### Data on crystals that contain tellurium: density of states near the Fermi level and Fermi velocity

The density of states near the Fermi level and Fermi velocity of the 6 crystals that contain tellurium in the following table are calculated values, obtained with SCAN as implemented in GPAW. Each structure entered these calculations after a prior relaxation with PBE+D3(BJ). The mean atomic mass listed in the table is not a result of the calculations but follows directly from the chemical formula.

\begin{tabular}{lrrrr}
\hline
crystal & structure & DOS within 0.2 eV of the Fermi level (states/eV per atom) & mean Fermi velocity (×10⁵ m/s) & mean atomic mass (u) \\
\hline
SnTeS & R3m & 0.58 & 6.707 & 92.79 \\
TiTe2 & CdI2 type & 0.41 & 4.867 & 101.02 \\
NbTe2 & CdI2 type & 0.61 & 4.875 & 116.04 \\
SnTe2 & CdI2 type & 0.50 & 10.154 & 124.64 \\
HfTe2 & CdI2 type & 0.25 & 4.947 & 144.56 \\
PtTe2 & CdI2 type & 0.40 & 6.049 & 150.09 \\
\hline
\end{tabular}

At one end of the range stands SnTe2, whose Fermi velocity of 10.154 ×10⁵ m/s is the highest in the table, and at the other end TiTe2, with 4.867 ×10⁵ m/s. No consistent pattern links the Fermi velocity to the mean atomic mass among the crystals listed.